Crystals that contain vanadium: Poisson's ratios

The table below lists the Poisson's ratios of 9 crystals that contain vanadium, calculated with MACE-MPA-0 in MACE. Unlike the other columns, the mean atomic mass comes from the formula alone and not from the calculations.

```
crystal               mean atomic mass (u)  Poisson's ratio
VAlN2 (P-4m2)                         26.5           0.3757
LuV2BiO8 (I-4)                        51.2           0.3338
VWN2 (Imm2)                           65.7           0.3124
V2FeCoNi6Pd6 (I-42m)                  75.5           0.3111
VCrMo2N4 (P-3m1)                      43.9           0.3023
TaVCo6 (Cmmm)                         73.2           0.3007
Hf2VN3 (P-3m1)                        75.0           0.2970
ScNb2VB4 (Amm2)                       40.6           0.2539
VSi2 (I4/mmm)                         35.7           0.2480
```

No crystal here exceeds VAlN2 in Poisson's ratio, and none falls below VSi2, whose value of 0.2480 compares with 0.3757 for VAlN2. The Poisson's ratio and the mean atomic mass show no clear relation in this table. Although VCrMo2N4 and TaVCo6 are almost equal in Poisson's ratio (0.3023 and 0.3007), they differ markedly in mean atomic mass (43.9 u and 73.2 u).